## Crystals of space group Immm that contain nitrogen, calculated lattice parameter b, bulk modulus, lattice parameter a and density

SevenNet calculations with SevenNet-0+D3(BJ) provided the lattice parameter b, bulk modulus, lattice parameter a and density of the 8 crystals of space group Immm that contain nitrogen in the table.

```
crystal   b (Å)  bulk modulus (GPa)   a (Å)  density (g/cm³)
Y2InN3   4.8092                 152  3.4335            6.630
Lu2InN3  4.7138                 157  3.3462           10.756
Sc2InN3  4.5536                 190  3.2081            5.867
YSc6N7   4.5514                 197  3.2023            4.630
Sc4InN5  4.5213                 193  3.1945            5.293
Ga2InN3  4.4855                 205  3.0873            7.600
Sc6GaN7  4.4433                 214  3.1396            4.752
Al2InN3  4.4396                 197  2.9421            5.956
```

The bulk modulus ranges from 152 GPa for Y2InN3 to 214 GPa for Sc6GaN7. Where the lattice parameter b is larger, the bulk modulus is mostly lower. Contrary to this tendency, the bulk modulus of Ga2InN3 (205 GPa) is higher than that of Al2InN3 (197 GPa), even though the lattice parameter b of Ga2InN3 (4.4855 Å) is larger than that of Al2InN3 (4.4396 Å). The 4 crystals in the table that contain scandium differ in mean bulk modulus from the others: 198 GPa compared with 178 GPa.